Results for crystals of space group Fmmm: density, net spin moment per atom, volume per atom and formation energy

The table lists the density, net spin moment per atom, volume per atom and formation energy of 7 crystals of space group Fmmm, calculated with PBEsol in VASP 6.6.1.

<table>
<tr><th>crystal</th><th>density (g/cm³)</th><th>net moment per atom (μB)</th><th>volume per atom (Å³)</th><th>formation energy (eV/atom)</th></tr>
<tr><td>Fe4Co</td><td>8.599</td><td>2.19</td><td>10.90</td><td>0.01</td></tr>
<tr><td>Fe4Pd</td><td>9.137</td><td>2.01</td><td>11.99</td><td>0.08</td></tr>
<tr><td>MnFe2</td><td>8.619</td><td>1.63</td><td>10.70</td><td>0.05</td></tr>
<tr><td>Mn2Fe3Pd7</td><td>10.263</td><td>1.57</td><td>13.78</td><td>-0.05</td></tr>
<tr><td>Mn4Al8Co2CuAu</td><td>6.649</td><td>0.53</td><td>12.71</td><td>-0.33</td></tr>
<tr><td>Ti2Nb2Co3Ru</td><td>8.396</td><td>0.50</td><td>13.83</td><td>-0.26</td></tr>
<tr><td>FeSiGe</td><td>6.728</td><td>0.00</td><td>12.88</td><td>-0.26</td></tr>
</table>

There is a general tendency for the volume per atom to be smaller in crystals where the net spin moment per atom is larger. An exception appears with Fe4Co, whose net spin moment per atom of 2.19 μB exceeds that of MnFe2 (1.63 μB). Its volume per atom, 10.90 Å³, is nevertheless larger than that of MnFe2, 10.70 Å³. At the two ends of the volume per atom range are Ti2Nb2Co3Ru, with 13.83 Å³, and MnFe2, with 10.70 Å³.